The table lists band gap and mean nearest-neighbour distance for 7 crystals of space group P2_1 that contain selenium. All values were calculated with rev-vdW-DF2 in VASP 6.6.1.

```
crystal    band gap (eV)  mean nearest-neighbour distance (Å)
Pd2TeSe3             0.0                               2.5788
GaAsP2Se6            0.6                               2.3163
PdPtTeSe3            0.0                               2.4892
Ge4Se3S              0.8                               2.5442
PdPtSe2S2            0.1                               2.3087
Pd2Se3S              0.0                               2.3728
PdPtSe3S             0.3                               2.3783
```

In this set, the band gap does not follow the mean nearest-neighbour distance in any clear way.